Crystals of space group P3m1: longitudinal speed of sound, elastic constant C13 and bulk modulus

Listed here are 8 crystals of space group P3m1 with their longitudinal speed of sound, elastic constant C13 and bulk modulus, calculated with SevenNet-0 in SevenNet.

| crystal | longitudinal speed of sound (km/s) | C13 (GPa) | bulk modulus (GPa) |
|---|---|---|---|
| ZrTiMoN3 | 6.677 | 217.4 | 245.39 |
| AlCoCu | 5.716 | 92.0 | 147.35 |
| In2NiAuPd2 | 3.501 | 98.2 | 125.97 |
| ZnCuO2 | 5.264 | 96.7 | 123.19 |
| Mg4SiGeO8 | 7.192 | 61.1 | 106.41 |
| CuAg2Sn | 3.320 | 68.9 | 80.53 |
| Zn3TeS2 | 4.348 | 41.5 | 60.65 |
| Al3Sb2As | 4.513 | 37.1 | 53.33 |

Where the elastic constant C13 is higher, the bulk modulus is usually higher too. For In2NiAuPd2 and AlCoCu the order is not as expected. In2NiAuPd2 has a higher elastic constant C13 (98.2 GPa against 92.0 GPa) and a lower bulk modulus (125.97 GPa against 147.35 GPa).